We calculated the volume per atom, formation energy and density of 10 crystals of space group Ama2 with PET-OMat-S in UPET 0.3.1, and the table summarizes the results. Whether all of these crystals can be made is not something these calculations show, and some of them exist only on paper.

```
crystal,volume per atom (Å³),formation energy (eV/atom),density (g/cm³)
SiC,11.283,0.704,3.0
NbV2In,16.742,0.115,7.7
MnFeNiPd,13.110,-0.025,8.7
CdAg2SiTe4,32.861,-0.102,5.5
NbV2Al,15.210,-0.121,6.1
NbV2Ga,15.074,-0.141,7.3
CuAgHgGeSe4,26.010,-0.164,6.1
Cu2ZnSnSe4,24.017,-0.339,5.4
Hf3TaSiGe,18.363,-0.618,12.3
Al2GaInN4,12.107,-0.811,5.0
```

The volume per atom is largest for CdAg2SiTe4 (32.861 Å³) and smallest for SiC (11.283 Å³). Sorting the table by volume per atom does not bring the formation energy into any recognizable order.